**Formation energy and volume per atom across a set of crystals that contain chromium**

The following table summarises calculated formation energy and volume per atom for 17 crystals that contain chromium, obtained with PBE in VASP. The column for the mean atomic mass requires no calculation, as its values are determined by the chemical formula alone.

| crystal | formation energy (eV/atom) | volume per atom (Å³) | mean atomic mass (u) |
|---|---|---|---|
| Hf9CrMo3As (P6_3/mmc) | -0.246 | 19.85 | 144.4 |
| Ta2CrWN2 (P4mm) | -0.749 | 11.89 | 104.3 |
| TbCrSe3 (Pnma) | -1.453 | 21.52 | 89.6 |
| Nb8Cr2Si3Sn3 (Fmm2) | -0.270 | 17.28 | 80.5 |
| Tb2Cr15Ir2 (R-3m) | 0.161 | 13.83 | 78.0 |
| Ta2CrN3 (Immm) | -0.741 | 10.26 | 76.0 |
| Zr3Cr2Ga6 (Pmmn) | -0.408 | 16.65 | 72.4 |
| Y4CrGa16Co2 (P4/mmm) | -0.470 | 17.85 | 71.4 |
| Cr3Ag4RuB2 (P4/mbm) | 0.505 | 14.79 | 71.0 |
| PrTbCr7P4 (Pmn2_1) | -0.528 | 14.95 | 60.6 |
| Ba2HfCrO6 (P4/mmm) | -2.806 | 13.67 | 60.1 |
| Cr6Fe6B (Fd-3m) | 0.134 | 10.95 | 50.6 |
| Cr3GeB (I4/mcm) | 0.046 | 12.05 | 47.9 |
| TmCr4C4 (P4_2/n) | -0.035 | 10.15 | 47.2 |
| TiCrNi2C2 (P-62m) | 0.023 | 9.37 | 40.2 |
| Sc2Cr4Si5 (Ibam) | -0.543 | 13.56 | 39.8 |
| CrB4 (Pnnm) | -0.311 | 7.35 | 19.0 |

Among all entries, the largest volume per atom is found for TbCrSe3 and the smallest volume per atom for CrB4, with values of 21.52 Å³ and 7.35 Å³ respectively. In these crystals, a larger volume per atom generally goes along with a higher mean atomic mass. The trend does not hold for every pair. For Y4CrGa16Co2 the volume per atom is 17.85 Å³, larger than the 11.89 Å³ of Ta2CrWN2, but the mean atomic mass of Y4CrGa16Co2 is 71.4 u, which is lower than the 104.3 u found for Ta2CrWN2. A further exception is found in Ba2HfCrO6 and Ta2CrN3. With 13.67 Å³, Ba2HfCrO6 has a larger volume per atom than Ta2CrN3, which has 10.26 Å³, but the mean atomic mass of Ba2HfCrO6, 60.1 u, is lower than the 76.0 u of Ta2CrN3. For Ta2CrWN2 and Cr3GeB, the volume per atom takes almost the same value (11.89 Å³ and 12.05 Å³), whereas the mean atomic mass clearly does not (104.3 u and 47.9 u). Separating the table into the 3 crystals that contain terbium and the rest gives mean values of the volume per atom of 16.77 Å³ and 13.26 Å³ respectively.